Results for crystals that contain magnesium: band gap, volume per atom and formation energy

For 11 crystals that contain magnesium, the band gap, volume per atom and formation energy were calculated with PBEsol using VASP, and the results are given below.

| crystal | structure | band gap (eV) | volume per atom (Å³) | formation energy (eV/atom) |
|---|---|---|---|---|
| Mg2CuO3 | P-3m1 | 0.00 | 9.34 | -1.9786 |
| Mg2CdGeO4 | Cm | 0.26 | 12.63 | -1.6721 |
| MgSn3O4 | Pm | 0.91 | 18.96 | -1.5544 |
| Mg2HgSeS2 | Imm2 | 1.28 | 24.54 | -0.9592 |
| LaMgGa | P-6m2 | 0.00 | 24.77 | -0.3734 |
| MgZnCd2TeS3 | Pm | 1.12 | 24.95 | -0.7527 |
| Mg3Cd4HgSe4S4 | P3m1 | 1.16 | 25.74 | -0.7954 |
| BaMgPCl | P4/nmm | 0.00 | 27.04 | -1.2991 |
| Mg3ZnTe2SeS | Pm | 1.23 | 27.37 | -0.8898 |
| Cs2Mg5Sn3 | I4/mmm | 0.00 | 30.74 | -0.2605 |
| Mg2AlAgTe4 | I-42m | 1.66 | 31.63 | -0.5526 |

For most crystals in the table, a larger volume per atom is accompanied by a higher formation energy. Against this tendency, the formation energy of Mg3ZnTe2SeS (-0.8898 eV/atom) is lower than that of LaMgGa (-0.3734 eV/atom), even though the volume per atom of Mg3ZnTe2SeS (27.37 Å³) is larger than that of LaMgGa (24.77 Å³). Of all entries, Mg2AlAgTe4 has the largest volume per atom, at 31.63 Å³, and Mg2CuO3 the smallest, at 9.34 Å³. A mean volume per atom of 13.64 Å³ is obtained for the 3 crystals that contain oxygen, compared with 27.10 Å³ for the others.